The minimum optical phonon frequency and mean nearest-neighbour distance of crystals that contain hafnium

I used UPET 0.3.1 with PET-OMat-S+D3(BJ) to calculate the minimum optical phonon frequency and mean nearest-neighbour distance for 8 crystals that contain hafnium. The table gives the values I obtained. The column with the mean atomic mass only depends on the formula, so it is not a calculated result.

\begin{tabular}{lrrrr}
\hline
crystal & structure & min. optical phonon at Γ (cm⁻¹) & mean atomic mass (u) & mean nearest-neighbour distance (Å) \\
\hline
Hf3Se5S & Cm & 56.5 & 106.93 & 2.619 \\
ZrHfSe4 & P-3m1 & 29.6 & 97.60 & 2.678 \\
HfSeS & P2/m & 60.8 & 96.51 & 2.583 \\
Hf3SeS5 & P3m1 & 23.0 & 86.08 & 2.552 \\
Hf2SN2 & P-3m1 & 118.0 & 83.41 & 2.241 \\
ZrHfCl8 & P2 & 41.1 & 55.33 & 2.385 \\
HfVO4 & P2\_1 & 137.0 & 48.90 & 2.011 \\
Li8HfO6 & R-3 & 202.7 & 22.00 & 1.909 \\
\hline
\end{tabular}

There is a rough trend in the table. The crystals with a larger mean nearest-neighbour distance usually have a lower minimum optical phonon frequency. An example that breaks the pattern is Hf3Se5S compared with Hf3SeS5. Its mean nearest-neighbour distance (2.619 Å) is larger than that of Hf3SeS5 (2.552 Å), and still its minimum optical phonon frequency (56.5 cm⁻¹) is higher than the 23.0 cm⁻¹ of Hf3SeS5. The comparison of HfSeS with ZrHfCl8 breaks the tendency too: HfSeS has a larger mean nearest-neighbour distance, 2.583 Å rather than 2.385 Å, but a minimum optical phonon frequency that is higher, 60.8 cm⁻¹ rather than 41.1 cm⁻¹. For the 4 crystals that contain selenium, I got a mean minimum optical phonon frequency of 42.5 cm⁻¹, compared with 124.7 cm⁻¹ for all other crystals in the table. At the top of the range for minimum optical phonon frequency is Li8HfO6 with 202.7 cm⁻¹, and at the bottom is Hf3SeS5 with 23.0 cm⁻¹.